Table of crystals that contain hafnium with computed longitudinal speed of sound and formation energy

The table below lists longitudinal speed of sound and formation energy for 17 crystals that contain hafnium, all calculated with PET-MAD-S 1.6 in UPET.

| crystal | longitudinal speed of sound (km/s) | formation energy (eV/atom) |
|---|---|---|
| Zr3HfNb4N8 (P-6m2) | 7.44 | −1.66 |
| Zr2HfV2N5 (R-3m) | 7.20 | −1.62 |
| HfNb5N6 (R32) | 7.15 | −1.45 |
| ZrHfNb2N4 (Pmm2) | 7.09 | −1.66 |
| Zr4HfCN4 (R3m) | 6.92 | −1.82 |
| HfTiN2 (C2) | 6.49 | −1.94 |
| Hf2NbMoN4 (P-6m2) | 6.35 | −1.36 |
| ZrHf4C5 (Immm) | 6.25 | −1.11 |
| Hf4Ta2NbC7 (C2/m) | 6.05 | −0.98 |
| Hf3C2N (C2/m) | 5.88 | −1.46 |
| Hf3NbN4 (C2/c) | 5.70 | −1.76 |
| HfN (rock salt) | 5.43 | −1.91 |
| HfTiAsC (P3m1) | 5.36 | −0.90 |
| HfSiGe (Fdd2) | 4.98 | −0.44 |
| HfMoAs4 (Cm) | 4.75 | −0.50 |
| HfTeF2 (P4/mmm) | 4.73 | −2.67 |
| Hf4Te3SeS4 (R3m) | 3.29 | −1.46 |

Of all entries, HfSiGe has the highest formation energy, at −0.44 eV/atom, and HfTeF2 the lowest, at −2.67 eV/atom. Sorting the table by longitudinal speed of sound does not bring the formation energy into any clear order. Among the crystals that contain nitrogen, 10 in number, the mean formation energy is −1.66 eV/atom. For the other crystals it is −1.15 eV/atom.